Crystals that contain antimony and their calculated Poisson's ratio, transverse speed of sound, mean nearest-neighbour distance and longitudinal speed of sound

The following values of Poisson's ratio, transverse speed of sound, mean nearest-neighbour distance and longitudinal speed of sound were obtained from MACE-MPA-0 calculations in MACE 0.3.16 for 15 crystals that contain antimony.

```
crystal      structure  Poisson's ratio  transverse speed of sound (km/s)  mean nearest-neighbour distance (Å)  longitudinal speed of sound (km/s)
AlGa2SbN2           Cm           0.2949                              2.05                                 2.04                               3.802
K2Ca2SbAs         P4mm           0.2848                              2.11                                 3.16                               3.855
Al3B3SbP2N3       P31m           0.2686                              3.87                                 1.79                               6.872
Al2SbAs           P3m1           0.3043                              2.66                                 2.53                               5.011
Al2In2SbAs3       Amm2           0.3118                              2.28                                 2.57                               4.358
Sr2GaSbO6       P4/mmm           0.2420                              3.80                                 2.12                               6.509
AlGaSbAs          P3m1           0.2925                              2.43                                 2.55                               4.480
Mg2TaSb3O12       Cmm2           0.2603                              3.86                                 2.01                               6.773
La3Rh3Sn2Sb       Amm2           0.3268                              2.04                                 2.92                               4.022
GaIn3SbAs3        Amm2           0.3120                              1.95                                 2.65                               3.734
TlSn2SbO6         Amm2           0.2956                              2.56                                 2.13                               4.748
InNi2AgSb         P3m1           0.3086                              2.13                                 2.62                               4.054
In2Ag8AuSb        Amm2           0.3957                              1.26                                 2.93                               3.023
MgSb2O6        P-42_1m           0.2759                              3.66                                 1.96                               6.579
Y4BiSb3          Pm-3m           0.2488                              2.32                                 3.13                               4.020
```

The table shows a tendency for the mean nearest-neighbour distance to be smaller in crystals whose longitudinal speed of sound is higher. One exception concerns Al2In2SbAs3 and AlGa2SbN2. The longitudinal speed of sound is higher for Al2In2SbAs3 (4.358 km/s) than for AlGa2SbN2 (3.802 km/s), while the mean nearest-neighbour distance of Al2In2SbAs3, at 2.57 Å, is larger than that of AlGa2SbN2, at 2.04 Å. Similarly, Y4BiSb3 and GaIn3SbAs3 do not conform. The longitudinal speed of sound of Y4BiSb3, 4.020 km/s, is higher than the 3.734 km/s of GaIn3SbAs3. Even so, the mean nearest-neighbour distance of Y4BiSb3 (3.13 Å) is larger than that of GaIn3SbAs3 (2.65 Å). The mean nearest-neighbour distance is largest for K2Ca2SbAs, at 3.16 Å, and smallest for Al3B3SbP2N3, at 1.79 Å. Although the longitudinal speed of sound of AlGa2SbN2 (3.802 km/s) is close to that of GaIn3SbAs3 (3.734 km/s), their mean nearest-neighbour distance differs clearly: 2.04 Å against 2.65 Å.

Not all of the crystals considered here are necessarily accessible, since calculations of this kind do not decide that, and some exist only on paper.